### Crystals that contain aluminium, volume per atom and density

For 17 crystals that contain aluminium, we calculated the volume per atom and density with GFN1-xTB, using tblite 0.8.0. The results are collected in the following table. No calculation is involved in the mean atomic mass. It is fixed by the formula.

```
crystal,volume per atom (Å³),mean atomic mass (u),density (g/cm³)
AlIn6P7 (R3m),25.779,66.62,4.29
AlGa5As6 (C222),23.648,68.76,4.83
Al8BiAs7 (Pmm2),23.469,59.33,4.20
AlGa2As3 (P6_3mc),23.201,65.20,4.67
AlGa2InP4 (P222),22.927,50.64,3.67
AlGa3As2P2 (Amm2),22.701,55.99,4.10
Al3InAs2P2 (Pm),22.534,50.94,3.75
Al3Ga2InAs2P4 (P1),22.480,50.75,3.75
Al2GaAs2P (I-4m2),22.183,50.75,3.80
Al3GaAs3P (Pmm2),21.978,50.80,3.84
Al3GaAs2P2 (R3m),21.806,45.31,3.45
Al2AsP (Pmm2),21.482,39.96,3.09
Al8As3P5 (Pm),21.420,37.22,2.89
Al6P5N (C222),19.867,27.56,2.30
AlB3P4 (Pmm2),18.797,22.91,2.02
AlW6 (Fmmm),16.777,161.43,15.98
Al2B6AsP7 (P3m1),14.228,25.66,2.99
```

In most cases, the crystal with the larger volume per atom also has the higher mean atomic mass. AlGa2InP4 and AlW6 go against this tendency. With a volume per atom of 22.927 Å³, AlGa2InP4 is above AlW6 (16.777 Å³), while the mean atomic mass of AlGa2InP4, 50.64 u, is lower than that of AlW6, 161.43 u. Of all crystals here, Al2B6AsP7 comes out with the smallest volume per atom, 14.228 Å³. At the other end is AlIn6P7, with 25.779 Å³. The 4 crystals that contain indium have a mean volume per atom of 23.430 Å³, while the others average 20.889 Å³.